Calculated density and mean nearest-neighbour distance for crystals of two elements

The density and mean nearest-neighbour distance of 17 crystals of two elements follow. They were calculated with UPET 0.3.1, using PET-OMat-S. The mean atomic mass is taken directly from the formula.

```
crystal           density (g/cm³)  mean atomic mass (u)  mean nearest-neighbour distance (Å)
AlH3 (R-3c)                 1.426                   7.5                               1.7210
Ca2N (R-3m)                 2.195                  31.4                               2.4346
SrP6 (Pm-3m)                2.280                  39.1                               2.3354
CO2 (P6_422)                2.943                  14.7                               1.3991
Ca2Sb (I4/mmm)              3.491                  67.3                               3.2216
Si7Pb (Amm2)                3.717                  50.5                               2.3996
Mg5Hg (P2/m)                4.006                  53.7                               3.0323
Si3Sb4 (P6_3/m)             4.111                  81.6                               2.6556
SiGe3 (P2/m)                4.463                  61.5                               2.4319
LaSc (Pmma)                 4.951                  91.9                               3.3928
ZrNi (CsCl type)            7.557                  75.0                               2.7762
Fe5Co2 (Fmmm)               8.237                  56.7                               2.4506
CrMo (Cmmm)                 8.889                  74.0                               2.5965
LuCu5 (P6/mmm)              9.408                  82.1                               2.5488
FePd3 (Pmmm)               10.629                  93.8                               2.7035
TaMo4 (R-3m)               11.572                 113.0                               2.7399
Ir2Ru (Amm2)               18.817                 161.8                               2.6968
```

- The highest density belongs to Ir2Ru, at 18.817 g/cm³. The lowest density belongs to AlH3, at 1.426 g/cm³.
- As a rule, the mean atomic mass is higher where the density is higher. The rule is not strict.
- Compare Fe5Co2 and Si3Sb4. The density of Fe5Co2 is higher: 8.237 g/cm³ against 4.111 g/cm³. But its mean atomic mass is lower: 56.7 u against 81.6 u.
- Si3Sb4 is less dense than Fe5Co2 because its atoms take up more room. The volumes per atom are 33.0 Å³ and 11.4 Å³. This more than offsets the heavier atoms of Si3Sb4.
- CrMo is also an exception. Its density is higher than that of LaSc, 8.889 g/cm³ against 4.951 g/cm³. Yet its mean atomic mass is lower: 74.0 u against 91.9 u.
- The atoms of LaSc are heavier on average, yet LaSc is less dense than CrMo. The reason is volume. The volume per atom is 30.8 Å³ for LaSc and 13.8 Å³ for CrMo. Density is mean atomic mass over volume per atom, so the larger volume decides it.